The table lists 9 crystals of space group I-42m with their formation energy, Young's modulus and elastic constant C13. I calculated all values with PET-MAD-S 1.6 in UPET.

| crystal | formation energy (eV/atom) | Young's modulus (GPa) | C13 (GPa) |
|---|---|---|---|
| MgZn3Se4 | -1.012 | 68.5 | 46.2 |
| HfBeAg2S4 | -0.913 | 38.2 | 55.9 |
| ScAlIn2N4 | -0.890 | 174.8 | 128.2 |
| TiZnCu2Se4 | -0.723 | 50.0 | 58.6 |
| Cu2ZnSnS4 | -0.602 | 76.8 | 60.7 |
| CdAg2SiS4 | -0.585 | 46.1 | 51.4 |
| Cu2HgSiS4 | -0.517 | 75.0 | 61.7 |
| Cu2HgSiSe4 | -0.354 | 66.7 | 52.0 |
| Al4Bi2SbP | -0.194 | 76.5 | 40.1 |

Sorting by formation energy does not bring the elastic constant C13 into any recognisable order. The highest formation energy in the table belongs to Al4Bi2SbP, at -0.194 eV/atom, and the lowest to MgZn3Se4, at -1.012 eV/atom.